**Overview of the calculated densities of states near the Fermi level of crystals that contain carbon**

For 7 crystals that contain carbon, the densities of states near the Fermi level were calculated with PBE using SIESTA 5.4.2, and the results are given in the table. The geometries used here had been obtained beforehand by relaxation with PBEsol. The mean atomic mass listed in the table is obtained from the formula alone, not from the calculations.

\begin{tabular}{lrrr}
\hline
crystal & structure & DOS within 0.2 eV of the Fermi level (states/eV per atom) & mean atomic mass (u) \\
\hline
Ta2W2CN3 & P3m1 & 0.25 & 98.0 \\
TaW2C3 & P-6m2 & 0.35 & 97.4 \\
TaC & zinc blende & 0.36 & 96.5 \\
Zr3HfC4 & P4/mmm & 0.14 & 62.5 \\
HfTi2CN2 & I4/mmm & 0.36 & 52.4 \\
TiVCr2C2 & P4mm & 0.45 & 37.8 \\
V2AlC & P6\_3/mmc & 0.55 & 35.2 \\
\hline
\end{tabular}

Values of the density of states near the Fermi level range from 0.14 states/eV per atom for Zr3HfC4 to 0.55 states/eV per atom for V2AlC. Across the table, a higher density of states near the Fermi level mostly coincides with a lower mean atomic mass. Counter to the trend, TaW2C3 shows a mean atomic mass of 97.4 u, which is higher than the 62.5 u found for Zr3HfC4, even though TaW2C3 has the higher density of states near the Fermi level (0.35 states/eV per atom against 0.14 states/eV per atom).